# Crystals of space group I4/mmm that contain nitrogen, with calculated minimum optical phonon frequency and shear modulus

VASP 6.6.1 was used to calculate the minimum optical phonon frequency and shear modulus of 10 crystals of space group I4/mmm that contain nitrogen with PBEsol, and the results were entered in the table.

```json
[
  {"crystal": "Hf3C2N", "min. optical phonon at Γ (cm⁻¹)": 137.16, "shear modulus (GPa)": 208.3},
  {"crystal": "HfTi2CN2", "min. optical phonon at Γ (cm⁻¹)": 188.37, "shear modulus (GPa)": 196.4},
  {"crystal": "Zr2HfN3", "min. optical phonon at Γ (cm⁻¹)": 145.54, "shear modulus (GPa)": 164.7},
  {"crystal": "Nb2VCN2", "min. optical phonon at Γ (cm⁻¹)": 125.03, "shear modulus (GPa)": 159.2},
  {"crystal": "Al2InN3", "min. optical phonon at Γ (cm⁻¹)": 162.12, "shear modulus (GPa)": 147.1},
  {"crystal": "Sc4InN5", "min. optical phonon at Γ (cm⁻¹)": 88.48, "shear modulus (GPa)": 143.6},
  {"crystal": "YSc2AlN4", "min. optical phonon at Γ (cm⁻¹)": -223.70, "shear modulus (GPa)": 141.0},
  {"crystal": "HfNb2N3", "min. optical phonon at Γ (cm⁻¹)": 109.96, "shear modulus (GPa)": 134.5},
  {"crystal": "Lu2InN3", "min. optical phonon at Γ (cm⁻¹)": 102.30, "shear modulus (GPa)": 130.1},
  {"crystal": "Ga2InN3", "min. optical phonon at Γ (cm⁻¹)": -123.39, "shear modulus (GPa)": 119.0}
]
```

Crystals with a higher minimum optical phonon frequency tended to have a higher shear modulus as well. An exception was Al2InN3: its minimum optical phonon frequency of 162.12 cm⁻¹ was higher than the 137.16 cm⁻¹ of Hf3C2N, yet its shear modulus, 147.1 GPa, was lower than that of Hf3C2N, 208.3 GPa.

The tendency did not hold for HfNb2N3 and Sc4InN5 either. Of the two, HfNb2N3 had the higher minimum optical phonon frequency (109.96 cm⁻¹, against 88.48 cm⁻¹ for Sc4InN5), and yet the shear modulus of HfNb2N3, 134.5 GPa, was lower than the 143.6 GPa of Sc4InN5. A mean shear modulus of 188.0 GPa was found for the 3 crystals that contain carbon, compared with 140.0 GPa for the remainder. Imaginary frequencies were listed as negative numbers in the phonon table. Where one appeared, the structure was not stable in the form given.